For 14 crystals of space group P4/mmm we calculated the density and maximum zone-centre phonon frequency without LO shift with MACE-MPA-0 in MACE 0.3.16, and the table collects the results. The mean atomic mass is just the formula's atomic masses averaged, so it is not an output of the calculations.

| crystal | density (g/cm³) | mean atomic mass (u) | max. phonon at Γ, no LO shift (cm⁻¹) |
|---|---|---|---|
| Sr2ScTaO6 | 6.0 | 50 | 785.9 |
| ZrHfZn2O6 | 5.9 | 50 | 775.7 |
| ZrTiCd2O6 | 5.8 | 46 | 770.0 |
| NaNb2FeO6 | 4.6 | 36 | 666.6 |
| HfNbSn2O6 | 7.2 | 60 | 626.8 |
| Y8Te3SO8 | 5.6 | 63 | 532.3 |
| TiNbPb2O6 | 8.1 | 65 | 455.0 |
| HfTaSi2 | 9.7 | 104 | 332.1 |
| La2MnAl8 | 4.1 | 50 | 304.4 |
| Rb6IClO2 | 3.4 | 71 | 281.9 |
| AlCu2Ru | 8.2 | 64 | 259.4 |
| FeNi6Sn | 9.1 | 66 | 258.7 |
| CoNi6Pt | 10.8 | 76 | 254.1 |
| CuW | 14.7 | 124 | 204.6 |

As a rough pattern, crystals with a higher mean atomic mass tend to have a lower maximum zone-centre phonon frequency without LO shift, though not every pair follows it. One pair that breaks the pattern is Sr2ScTaO6 and NaNb2FeO6. The mean atomic mass of Sr2ScTaO6 is 50 u and that of NaNb2FeO6 is 36 u, yet the maximum zone-centre phonon frequency without LO shift of Sr2ScTaO6, 785.9 cm⁻¹, is higher than the 666.6 cm⁻¹ of NaNb2FeO6. A quick split helps here: the 8 crystals that contain oxygen come to 611.8 cm⁻¹ in mean maximum zone-centre phonon frequency without LO shift, the others to 268.9 cm⁻¹.